For 10 crystals that contain selenium, the density, minimum direct gap and effective hole mass were calculated with rVV10 using the unnamed code, and the results are given in the following table. The mean atomic mass was determined from the chemical formula and not from the calculations.

\begin{tabular}{lrrrr}
\hline
crystal & density (g/cm³) & minimum direct gap (eV) & mean atomic mass (u) & hole mass (mₑ) \\
\hline
InBiSe3 (R3m) & 6.604 & 0.74 & 112.14 & 0.386 \\
W3MoSe8 (Imm2) & 8.283 & 1.18 & 106.60 & 0.930 \\
Hf3Se2S4 (P-3m1) & 6.394 & 1.32 & 91.29 & 0.317 \\
Mo5Te2Se8 (Cm) & 6.738 & 1.22 & 91.11 & 1.085 \\
Sn2SeS (Pmn2\_1) & 5.269 & 0.97 & 87.11 & 0.297 \\
Ge7SnSe7S (Pm) & 4.992 & 0.77 & 75.75 & 0.437 \\
Sc2TeSe2 (R3m) & 4.735 & 1.07 & 75.09 & 0.413 \\
AlGa2In3Se3S3 (Cm) & 4.428 & 0.39 & 70.33 & 0.252 \\
Se2C (Pnma) & 3.345 & 1.92 & 56.65 & 1.029 \\
H4SeCN2 (Pmc2\_1) & 2.169 & 2.64 & 15.38 & 1.071 \\
\hline
\end{tabular}

The effective hole mass ranged from 0.252 mₑ for AlGa2In3Se3S3 to 1.085 mₑ for Mo5Te2Se8. The minimum direct gap and the effective hole mass generally rose together: a larger minimum direct gap mostly went with a larger effective hole mass. This tendency did not hold for Hf3Se2S4 and Ge7SnSe7S. Although Hf3Se2S4 had the larger minimum direct gap (1.32 eV against 0.77 eV), its effective hole mass of 0.317 mₑ was smaller than the 0.437 mₑ of Ge7SnSe7S. In the comparison of Sn2SeS with InBiSe3, the tendency did not hold either. Sn2SeS reached the larger minimum direct gap of the two (0.97 eV versus 0.74 eV), yet its effective hole mass (0.297 mₑ) was smaller than that of InBiSe3 (0.386 mₑ).